Point defects in crystals that contain titanium: change in volume per atom, distance to the site's neighbours and density of states near the Fermi level

For 10 point defects in crystals that contain titanium, unnamed-code calculations at the r2SCAN level give the change in volume per atom, distance to the site's neighbours and density of states near the Fermi level shown below.

<table>
<tr><th>crystal</th><th>crystal structure</th><th>defect</th><th>change in volume (%)</th><th>mean distance to neighbours (Å)</th><th>DOS within 0.4 eV of the Fermi level (states/eV per atom)</th></tr>
<tr><td>TiB2</td><td>P6/mmm</td><td>4.17% Nb</td><td>0.36</td><td>2.40</td><td>0.15</td></tr>
<tr><td>Ba2TiRuO6</td><td>P4/mmm</td><td>Cs-doped, cell of 30 atoms</td><td>0.56</td><td>2.90</td><td>0.17</td></tr>
<tr><td>Hf2TiN3</td><td>P2_1/m</td><td>12.5% Zr</td><td>0.31</td><td>2.27</td><td>0.36</td></tr>
<tr><td>Hf3TiN4</td><td>C2/m</td><td>O-doped, cell of 48 atoms</td><td>0.10</td><td>2.31</td><td>0.36</td></tr>
<tr><td>TiN</td><td>rock salt</td><td>Lu-doped, cell of 32 atoms</td><td>2.33</td><td>2.21</td><td>0.38</td></tr>
<tr><td>TiSi2</td><td>P6_222</td><td>Zr-doped, cell of 27 atoms</td><td>2.24</td><td>2.74</td><td>0.39</td></tr>
<tr><td>TiAlMo2C2</td><td>P6_3/mmc</td><td>25% V</td><td>-1.52</td><td>2.02</td><td>0.43</td></tr>
<tr><td>Ti3PtSi4</td><td>Pm</td><td>Ta-doped, cell of 32 atoms</td><td>0.33</td><td>2.65</td><td>0.55</td></tr>
<tr><td>Ti2C</td><td>R-3m</td><td>P-doped, cell of 36 atoms</td><td>2.23</td><td>2.32</td><td>0.65</td></tr>
<tr><td>Ti</td><td>hcp</td><td>Mg-doped, cell of 36 atoms</td><td>0.41</td><td>2.93</td><td>1.11</td></tr>
</table>

The highest density of states near the Fermi level belongs to Mg-doped Ti (1.11 states/eV per atom), the lowest to TiB2 with 4.17% Nb (0.15 states/eV per atom). Distance to the site's neighbours and density of states near the Fermi level are not clearly related in these data. Distance to the site's neighbours barely separates Cs-doped Ba2TiRuO6 from Mg-doped Ti (2.90 Å, 2.93 Å). Density of states near the Fermi level does: 0.17 states/eV per atom against 1.11 states/eV per atom.